The data cover 13 crystals of space group P-62m. Their elastic constant C13 and mean nearest-neighbour distance were computed in UPET 0.3.1 at the PET-OMat-S level. Whether all of these crystals can be produced is not settled by these calculations. Some are known only as computed structures.

| crystal | C13 (GPa) | mean nearest-neighbour distance (Å) |
|---|---|---|
| Tl5AgSe3 | 5.57 | 2.96 |
| Zr3P2S3 | 29.00 | 2.58 |
| MgCuP | 55.78 | 2.50 |
| MnFeBi | 71.75 | 2.70 |
| ThCoPb | 85.44 | 2.90 |
| Hf6Sn2B | 96.10 | 2.76 |
| Mn3Ni3AsP2 | 102.80 | 2.31 |
| PdPtGe | 149.46 | 2.53 |
| Ta4Nb2C3N3 | 149.59 | 2.25 |
| CrFeNi2P2 | 150.13 | 2.25 |
| VRuSi | 163.64 | 2.46 |
| TaN | 167.92 | 2.09 |
| TaW2N3 | 241.58 | 2.21 |

A larger mean nearest-neighbour distance tends to go with a lower elastic constant C13. The rule does not hold for every pair. ThCoPb and Zr3P2S3 go against this tendency. ThCoPb has the larger mean nearest-neighbour distance of the two (2.90 Å against 2.58 Å). Yet its elastic constant C13 is higher (85.44 GPa against 29.00 GPa).

The comparison of Hf6Sn2B with MgCuP gives another counterexample. For mean nearest-neighbour distance, the values are 2.76 Å for Hf6Sn2B and 2.50 Å for MgCuP, so the mean nearest-neighbour distance of Hf6Sn2B is larger. For elastic constant C13, the values are 96.10 GPa for Hf6Sn2B and 55.78 GPa for MgCuP, so the elastic constant C13 of Hf6Sn2B is higher. The largest value of the mean nearest-neighbour distance is 2.96 Å, for Tl5AgSe3. The smallest is 2.09 Å, for TaN.